Calculated bulk modulus and Debye temperature of crystals of space group P2_1/m

This table holds calculated values for 10 crystals of space group P2_1/m. It gives their bulk modulus and Debye temperature. MACE-MPA-0 in MACE was used.

```
crystal,bulk modulus (GPa),elastic Debye temperature (K)
Na5InSe4,20.6,182.09
NiCuAgSn,100.0,228.64
NiPdGe2,114.1,301.12
Pd2SiGe,125.3,326.12
Ni2SiGe,149.6,435.08
ZrTiSi2,149.8,566.02
Ge2SnN4,159.3,425.46
Pt2SiGe,171.1,279.06
Ti3CN2,276.1,945.23
Nb2Cr2CN,299.7,630.87
```

The bulk modulus ranges from 20.6 GPa for Na5InSe4 to 299.7 GPa for Nb2Cr2CN. The Debye temperature and the bulk modulus tend to rise together. A higher Debye temperature mostly goes with a higher bulk modulus. Compare Ni2SiGe and Pt2SiGe. Ni2SiGe has a higher Debye temperature, 435.08 K against 279.06 K. Yet its bulk modulus is lower, 149.6 GPa against 171.1 GPa. Consider Ni2SiGe 149.6 GPa, Pd2SiGe 125.3 GPa, Pt2SiGe 171.1 GPa. One element goes down a group from each crystal to the next. The bulk modulus does not change in one direction.